**A table of point defects in crystals that contain selenium with their outward shift of the neighbours, maximum shift of a host atom and defect formation energy**

Calculations with MACE-MPA-0 in MACE 0.3.16 supply the outward shift of the neighbours, maximum shift of a host atom and defect formation energy of 8 point defects in crystals that contain selenium, and these values make up the table below.

```
crystal,crystal structure,defect,mean outward shift of neighbours (Å),max. shift of a host atom (Å),defect formation energy (eV)
PtTeSe,P3m1,"Se vacancy, cell of 26 atoms",0.12,0.15,1.512
KAg3Se2,C2/m,"Se vacancy (site 2 of 2), cell of 35 atoms",-0.76,0.99,1.712
Cu2HgSnSe4,I-42m,"Sn-on-Se antisite, cell of 32 atoms",0.10,0.34,1.112
WTeSe,–,"Se vacancy, sheet, cell of 35 atoms",-0.16,0.25,2.475
Mg4CdSe5,R3m,"Cd-on-Mg antisite (site 3 of 4), cell of 30 atoms",0.08,0.09,1.275
HfSeS,–,"Se-on-S antisite, sheet, cell of 36 atoms",0.02,0.03,0.317
Sc4Se3S3,–,"Sc vacancy (site 2 of 2), sheet, cell of 19 atoms",0.36,1.65,5.797
Y2Se2S,P-6m2,"Y vacancy (6-fold site), −1% biaxial strain in the (0001) plane, cell of 34 atoms",0.40,0.45,5.987
```

On the whole, crystals with a larger maximum shift of a host atom also have a higher defect formation energy. The tendency does not hold in every case. Compare the Sn-on-Se antisite in Cu2HgSnSe4 and the Se vacancy in PtTeSe: the former has the larger maximum shift of a host atom (0.34 Å against 0.15 Å), but its defect formation energy is lower (1.112 eV against 1.512 eV). The highest defect formation energy in the table belongs to the Y vacancy in Y2Se2S (5.987 eV), the lowest to the Se-on-S antisite in HfSeS (0.317 eV). All defects considered here are neutral. Their energies are given for atoms exchanged with the pure elements.